The density, band gap and mean nearest-neighbour distance of 11 crystals that contain aluminium in this table come from PBE calculations in the unnamed plane-wave code.

| crystal | density (g/cm³) | band gap (eV) | mean nearest-neighbour distance (Å) |
|---|---|---|---|
| Al7Cu4Ir (Pmmm) | 5.4 | 0.0 | 2.5326 |
| Al2Mo (P4/mmm) | 4.3 | 0.0 | 2.6668 |
| AlGa2InPN3 (Pm) | 5.0 | 0.0 | 2.0322 |
| AlGa2In3Te4S4 (Pm) | 4.9 | 0.0 | 2.5940 |
| AlInP2 (Ima2) | 3.6 | 1.5 | 2.4311 |
| Al4Co (P-1) | 3.8 | 0.0 | 2.5161 |
| Al3Cu2 (P-3m1) | 4.6 | 0.0 | 2.4778 |
| Sc2AlN3 (R3) | 3.5 | 1.8 | 1.9981 |
| Al2NiCu (Cm) | 5.7 | 0.0 | 2.5060 |
| AlGaO3 (R3c) | 5.1 | 3.7 | 1.9004 |
| AlIn5As6 (Cm) | 5.1 | 0.0 | 2.6084 |

Of all crystals here, Al2Mo has the largest mean nearest-neighbour distance and AlGaO3 the smallest. Where the mean nearest-neighbour distance is larger, the band gap is usually smaller. Compare AlInP2 and AlGa2InPN3: the mean nearest-neighbour distance is larger for AlInP2 (2.4311 Å, against 2.0322 Å), but the band gap is larger (1.5 eV, against 0.0 eV).

PBE tends to give band gaps smaller than those measured.